# Crystals that contain arsenic: calculated formation energies

For this exercise we took 11 crystals that contain arsenic and calculated their formation energies with PBE, using VASP. The results are in the table. Unlike the other columns, the mean atomic mass needed no calculation. We worked it out from the formula.

| crystal | structure | mean atomic mass (u) | formation energy (eV/atom) |
|---|---|---|---|
| TlPt5As | P4/mmm | 179.24 | -0.126 |
| TlAs | zinc blende | 139.65 | 0.119 |
| BaSr3Ag8As8 | I4/mmm | 93.13 | -0.466 |
| V9W4As | P6_3/mmc | 90.63 | 0.163 |
| Al4In4Sb5As3 | P3m1 | 87.55 | -0.161 |
| Al2In2Sb2AsP | Pmm2 | 79.13 | -0.211 |
| Mn3Co3Sb2As | P-62m | 73.34 | -0.033 |
| BaNi9As5 | P6_3/mmc | 69.35 | -0.461 |
| NbVAsP | Imm2 | 62.44 | -0.705 |
| Zr2SbAs3S12 | Pm | 50.76 | -0.437 |
| Na3As2PH18 | P-3m1 | 11.16 | 0.236 |

We also compared the mean atomic mass with the formation energy, but in this table the two showed no clear relation. The formation energy was highest for Na3As2PH18 at 0.236 eV/atom and lowest for NbVAsP at -0.705 eV/atom.